Results for crystals that contain sodium: maximum zone-centre phonon frequency without LO shift and formation energy

Using UPET at the PET-MAD-S 1.6 level, we calculated the maximum zone-centre phonon frequency without LO shift and formation energy of 8 crystals that contain sodium. The values are listed below. The mean atomic mass needs no calculation, since it follows from the formula alone.

```
crystal           max. phonon at Γ, no LO shift (cm⁻¹)  mean atomic mass (u)  formation energy (eV/atom)
CsNaGeF6 (F-43m)                                582.03                  38.1                     -2.9403
Na2TlWF6 (Fm-3m)                                466.73                  54.8                     -2.0708
NaAlSi (P4/nmm)                                 399.72                  26.0                     -0.1448
NaMgGa8 (C2/m)                                  254.21                  60.5                     -0.1074
NaSrP (P-62m)                                   253.77                  47.2                     -1.0092
Na2SnAs2 (Ibam)                                 231.42                  62.9                     -0.4115
NaAgBrCl (R3m)                                  176.20                  61.6                     -1.2966
NaAg3I4 (P-43m)                                 160.25                 106.8                     -0.6877
```

At the top of the range for maximum zone-centre phonon frequency without LO shift is CsNaGeF6, with 582.03 cm⁻¹. At the bottom is NaAg3I4, with 160.25 cm⁻¹. As the mean atomic mass becomes higher, the maximum zone-centre phonon frequency without LO shift mostly becomes lower, with some exceptions. The trend does not hold everywhere. Compare CsNaGeF6 and NaAlSi, with a mean atomic mass of 38.1 u and 26.0 u respectively. Although CsNaGeF6 has the higher mean atomic mass, its maximum zone-centre phonon frequency without LO shift of 582.03 cm⁻¹ is higher than the 399.72 cm⁻¹ found for NaAlSi.